# Tabulated band gap and effective electron mass of crystals of space group I4/m that contain oxygen

Calculations with r2SCAN in the unnamed plane-wave code provided the band gap and effective electron mass of 6 crystals of space group I4/m that contain oxygen, which are listed in the table below. All calculations start from structures relaxed beforehand with PBE. Unlike the other columns, the mean atomic mass is obtained from the formula rather than from the calculations.

| crystal | band gap (eV) | mean atomic mass (u) | electron mass (mₑ) |
|---|---|---|---|
| TaSn2SbO6 | 0.819 | 64 | 0.385 |
| Sr2TaSbO6 | 2.079 | 57 | 0.518 |
| Ca2TaSbO6 | 1.900 | 48 | 0.561 |
| Ca2TaBiO6 | 2.883 | 57 | 0.657 |
| Sr2ZrHfO6 | 4.378 | 54 | 0.679 |
| PbTiO3 | 2.754 | 61 | 1.131 |

The effective electron mass ranges from 0.385 mₑ for TaSn2SbO6 to 1.131 mₑ for PbTiO3. A crystal with a larger band gap usually also has a larger effective electron mass, with some exceptions.

Sr2TaSbO6 and Ca2TaSbO6 run against this tendency. Sr2TaSbO6 has the larger band gap of the two (2.079 eV and 1.900 eV), while its effective electron mass is smaller (0.518 mₑ and 0.561 mₑ). A mean effective electron mass of 0.488 mₑ is found for the 3 crystals that contain antimony, compared with 0.822 mₑ for the rest.